Calculated longitudinal speed of sound, entropy at 298 K and shear modulus are given for 11 crystals that contain niobium, using PET-OMAD-S as implemented in UPET 0.3.1.

```
crystal     structure  longitudinal speed of sound (km/s)  entropy at 298 K (J/(K·mol of atoms))  shear modulus (GPa)
HfNbB4           Pmmm                               7.465                                     14                201.7
NbB              Cmcm                               7.659                                     17                166.6
NbAlRu2       Heusler                               6.532                                     26                125.8
NbC           WC type                               7.302                                     18                111.3
BaSrNbAlO6      F-43m                               7.117                                     21                102.3
Nb3Os           Pm-3n                               5.342                                     34                 92.0
NbMo3            Cmmm                               5.808                                     29                 80.0
NbNiRuSi2       I-4m2                               6.292                                     27                 70.5
TaNbMo2          Cmmm                               4.950                                     32                 60.0
NbMo             Cmmm                               5.404                                     31                 58.8
NbCu3S4         P-43m                               4.248                                     30                 25.6
```

Among all entries, HfNbB4 has the highest shear modulus at 201.7 GPa, while NbCu3S4 has the lowest at 25.6 GPa. Where the shear modulus is higher, the longitudinal speed of sound is usually higher too. This does not hold for Nb3Os and NbNiRuSi2: Nb3Os has the higher shear modulus (92.0 GPa against 70.5 GPa), but its longitudinal speed of sound is lower (5.342 km/s against 6.292 km/s).